Computed minimum direct gaps across crystals of four elements

This table collects 15 crystals of four elements. Their minimum direct gaps were calculated with GPAW at the PBE+D3(BJ) level. The structures used here were relaxed beforehand with PBEsol. The mean atomic mass column needs no calculation of its own, since the formula fixes it.

```
crystal      structure  mean atomic mass (u)  minimum direct gap (eV)
SrBiClO2          Cmcm                 72.81                    3.557
K2BiSbF12         Cmmm                 39.81                    3.325
SrBiIO2           Cmcm                 91.10                    3.323
Zn3Sb2S2Cl8       C2/m                 52.49                    2.797
Zn3Bi2S2Cl8       C2/m                 64.12                    2.742
Zn2SiGeN4         P2_1                 35.94                    2.736
LiAgSb2F12        R-3m                 36.64                    1.845
Mg2Zn3CdS6        P3m1                 45.79                    1.834
In4SiSnO10        Amm2                 47.88                    1.627
Mg2ZnCdS4         P4mm                 44.33                    1.439
Al3In3As2P4         Cm                 58.26                    1.426
Zn3Cd3SeS5          Cm                 64.39                    1.337
SiGeSn2N4       Pmc2_1                 49.27                    1.310
Na2SnPbI6       P4/mmm                113.33                    0.528
AlGaIn2S6        P-6m2                 51.87                    0.391
```

Of all entries, AlGaIn2S6 has the smallest minimum direct gap and SrBiClO2 the largest, at 0.391 eV and 3.557 eV respectively. We see no clear connection between minimum direct gap and mean atomic mass across these crystals.